## Crystals that contain cadmium, with volume per atom, minimum direct gap and density

Listed: volume per atom, minimum direct gap and density of 10 crystals that contain cadmium, computed with PBE in GPAW. The mean atomic mass column is fixed by composition and is not a result of the calculations.

| crystal | structure | volume per atom (Å³) | minimum direct gap (eV) | mean atomic mass (u) | density (g/cm³) |
|---|---|---|---|---|---|
| CdSnO2 | I4mm | 18.6 | 0.903 | 65.8 | 5.88 |
| ZnCdP4 | F222 | 20.8 | 1.603 | 50.3 | 4.01 |
| Mg2CdAsP | P3m1 | 21.2 | 0.602 | 53.4 | 4.19 |
| CdZnS2 | P6_3mc | 22.9 | 1.276 | 60.5 | 4.38 |
| MgCd2S3 | Imm2 | 24.9 | 1.689 | 57.6 | 3.84 |
| Cd2HgS3 | Imm2 | 26.3 | 0.506 | 86.9 | 5.49 |
| Cd4SeS3 | Cm | 26.8 | 0.878 | 78.1 | 4.84 |
| Zn2Cd2TeSe3 | Fmm2 | 27.8 | 0.633 | 90.0 | 5.37 |
| Cd2TeSe | P-4m2 | 32.6 | 0.422 | 107.8 | 5.49 |
| Cd4HgTe5 | Imm2 | 36.0 | 0.308 | 128.8 | 5.94 |

Of all entries, MgCd2S3 has the largest minimum direct gap (1.689 eV) and Cd4HgTe5 the smallest (0.308 eV). A larger minimum direct gap mostly goes with a lower mean atomic mass here. The trend is not followed by CdSnO2 and Mg2CdAsP. The minimum direct gap of CdSnO2 is larger (0.903 eV, against 0.602 eV for Mg2CdAsP), while the mean atomic mass of CdSnO2, at 65.8 u, is higher than the 53.4 u of Mg2CdAsP.